For 7 films that contain germanium, the ionisation energy, minimum direct gap and electron affinity given here were computed with PBEsol, using GPAW 26.7.0 with local orbitals. The geometries are taken from an earlier relaxation carried out with r2SCAN.

```
crystal            crystal structure              film  ionisation energy (eV)  minimum direct gap (eV)  electron affinity (eV)
Sc2GeTe4(100)                  I-4m2             8.7 Å                   4.820                    0.682                     4.2
GeSn(10-10)                 wurtzite   7.5 Å, H-capped                   4.362                    0.849                     3.5
GeSn2Te2Se(11-20)               P3m1             6.4 Å                   4.734                    0.934                     4.0
SiGe(110)                zinc blende  11.7 Å, H-capped                   4.323                    0.977                     3.3
MgGeP2(110)                    I-42d             8.2 Å                   5.375                    1.046                     4.4
CdGeP2(110)                    I-42d             4.0 Å                   5.562                    1.206                     4.4
Ge6TeSe5(010)                     Cm             5.9 Å                   5.151                    1.244                     4.0
```

Sorting the table by ionisation energy shows the electron affinity changing in the same direction in most cases, if not in all. Among the crystals that break the pattern are Ge6TeSe5(010) and Sc2GeTe4(100), where a higher ionisation energy for Ge6TeSe5(010) (5.151 eV against 4.820 eV) goes with a smaller electron affinity (4.0 eV against 4.2 eV).